Films that contain silicon, with calculated work function and density of states near the Fermi level

Calculations with PBE in SIESTA gave the work function and density of states near the Fermi level shown here. The table contains 18 films that contain silicon. Before these calculations, all structures were relaxed with PBEsol.

```
crystal          crystal structure                     film  work function (eV)  DOS within 0.2 eV of the Fermi level (states/eV per atom)
Ni6SiSe2(100)                 I4mm                    3.5 Å                 4.4                                                      1.113
Ta3Si2Ge4(001)                C222                    6.7 Å                 4.0                                                      0.979
Ru2Si(001)                    Pnma                    7.4 Å                 4.5                                                      0.954
TiTaCo2Si2(100)             Pmn2_1                    3.6 Å                 4.2                                                      0.950
Ti2SiGe(010)                 P-6m2                    5.2 Å                 3.5                                                      0.868
LaMn2Si2(101)               I4/mmm                    7.4 Å                 4.2                                                      0.802
TiMoSi2(010)                P2_1/m                    6.0 Å                 4.2                                                      0.785
Ti2CoIrSi4(100)                  –   8 Å, Co at the surface                 4.5                                                      0.648
CoPdSiGe(100)                 P2_1                   14.1 Å                 4.5                                                      0.529
PdSi(010)                     Pnma                    3.5 Å                 4.5                                                      0.504
TiSi(010)                     Cmmm                    4.1 Å                 3.4                                                      0.495
CoSi2(111)                fluorite                   15.3 Å                 5.0                                                      0.456
W3Mo2Si10(110)                   –  11 Å, Mo at the surface                 4.1                                                      0.412
Nb2W3Si10(110)                   –  11 Å, Nb at the surface                 3.5                                                      0.411
Rh2SiGe(010)                Pmc2_1                    6.4 Å                 4.2                                                      0.400
CoNiSi4(11-20)                   –   9 Å, Co at the surface                 4.8                                                      0.389
WSi2(001)                   I4/mmm                   15.7 Å                 4.4                                                      0.350
TaSiC2(11-20)                  R3m                    4.8 Å                 4.2                                                      0.283
```

The density of states near the Fermi level ranges from 0.283 states/eV per atom for TaSiC2(11-20) to 1.113 states/eV per atom for Ni6SiSe2(100). These data show no clear dependence of the work function on the density of states near the Fermi level.

The density of states near the Fermi level is almost equal for PdSi(010) (0.504 states/eV per atom) and TiSi(010) (0.495 states/eV per atom). The work function is 4.5 eV for PdSi(010) and 3.4 eV for TiSi(010). The mean density of states near the Fermi level is 0.391 states/eV per atom for the 3 crystals that contain tungsten. It is 0.677 states/eV per atom for the remaining crystals.